**Reading a table of crystals of space group P4/nmm that contain tellurium: formation energy and lattice parameter a**

Consider the following 11 crystals of space group P4/nmm that contain tellurium. Their formation energy and lattice parameter a were calculated using VASP at the PBE+D3(BJ) level, and the results are given in the table.

```
crystal   formation energy (eV/atom)  a (Å)
Sb2Te                          0.134  3.716
P2Te2O                         0.031  3.716
FeTe                          −0.061  3.603
Sb2Te2O                       −0.388  4.112
ZrSiTe                        −0.887  3.690
Bi2Te                          0.048  3.919
HfSiTe                        −0.779  3.648
As2Te                          0.060  3.904
LaBiTe2O                      −1.581  4.266
Bi2Te2O                       −0.505  4.197
SiSnTe                         0.115  3.716
```

Knowing the lattice parameter a of a crystal in this table tells us little about its formation energy. Going down the group, the lattice parameter a does not change monotonically: As2Te 3.904 Å, Sb2Te 3.716 Å, Bi2Te 3.919 Å. At one end of the range of lattice parameters a stands LaBiTe2O, with 4.266 Å. At the other end is FeTe, with 3.603 Å. With lattice parameters a of 3.690 Å and 3.716 Å, ZrSiTe and SiSnTe are close in lattice parameter a. Their formation energies, however, are −0.887 eV/atom and 0.115 eV/atom respectively.